Here you will find calculated values of the density of states near the Fermi level and formation energy for 14 crystals of three elements. The calculations were done with PBEsol in SIESTA. The mean atomic mass needs no calculation. It is given by the formula of each crystal.

```
crystal    structure  mean atomic mass (u)  DOS within 0.2 eV of the Fermi level (states/eV per atom)  formation energy (eV/atom)
MgTiPt2       P4/mmm                   116                                                       0.60                       −0.91
AlWMo           I4mm                   102                                                       0.77                       −0.05
GaIn3Se4        Cmmm                    91                                                       0.38                       −0.46
SrPd2As2      P4/nmm                    90                                                       0.48                       −0.81
CoCuSn2        P-3m1                    90                                                       0.67                        0.02
CoNiMo2         Pmmm                    77                                                       0.77                       −0.02
Co5NiRu2      P4/mmm                    69                                                       1.33                        0.12
Mn2CrSe3        Immm                    66                                                       0.45                       −0.28
HfNb3N4        Pm-3m                    64                                                       0.44                       −1.58
Co2Ni3Cu3       P4mm                    61                                                       1.05                        0.03
CoNiCu          P3m1                    60                                                       1.05                        0.06
CoPdSi2       Pmn2_1                    55                                                       0.34                       −0.55
ZrVN2           Imm2                    43                                                       0.58                       −1.57
MgMoO3          Cmcm                    34                                                       0.61                       −2.20
```

Of all crystals in the table, Co5NiRu2 has the highest formation energy (0.12 eV/atom) and MgMoO3 the lowest (−2.20 eV/atom). In most cases, a crystal whose formation energy is higher also has a density of states near the Fermi level that is higher, although there are exceptions. Compare GaIn3Se4 with MgMoO3. Although GaIn3Se4 has the higher formation energy (−0.46 eV/atom, against −2.20 eV/atom for MgMoO3), its density of states near the Fermi level of 0.38 states/eV per atom is lower than the 0.61 states/eV per atom of MgMoO3. Among the crystals, 6 contain cobalt. Their mean formation energy is −0.06 eV/atom, compared with −0.98 eV/atom for the others.